**Elastic constant C44, formation energy, longitudinal speed of sound and elastic constant C13 of crystals that contain selenium**

The table below lists the elastic constant C44, formation energy, longitudinal speed of sound and elastic constant C13 of 8 crystals that contain selenium, all calculated with PET-OMat-S in UPET 0.3.1.

```
crystal,structure,C44 (GPa),formation energy (eV/atom),longitudinal speed of sound (km/s),C13 (GPa)
Be4CdSe3S2,I-4m2,45.3,-0.801,5.6,52
Cu3TeSe,P4mm,21.4,-0.089,3.7,51
ZnInAsSe,R3m,21.4,-0.431,4.0,28
Zn5Te4Se,R3m,18.2,-0.508,3.7,24
Mg2Be2TeSe3,R3m,17.9,-0.769,4.5,30
Mg3Hg3SeS5,P3m1,15.3,-0.754,3.9,34
CdCuSe2,R3m,9.4,-0.300,3.4,43
CrCdSe2,R3m,5.6,-0.356,3.4,38
```

The formation energy is highest for Cu3TeSe and lowest for Be4CdSe3S2, with values of -0.089 eV/atom and -0.801 eV/atom respectively. Taken as a whole, the entries with a higher longitudinal speed of sound show a lower formation energy in most cases. A case that does not fit is the comparison of Cu3TeSe (longitudinal speed of sound 3.7 km/s, formation energy -0.089 eV/atom) with CrCdSe2 (longitudinal speed of sound 3.4 km/s, formation energy -0.356 eV/atom), where the higher longitudinal speed of sound is accompanied by a higher formation energy.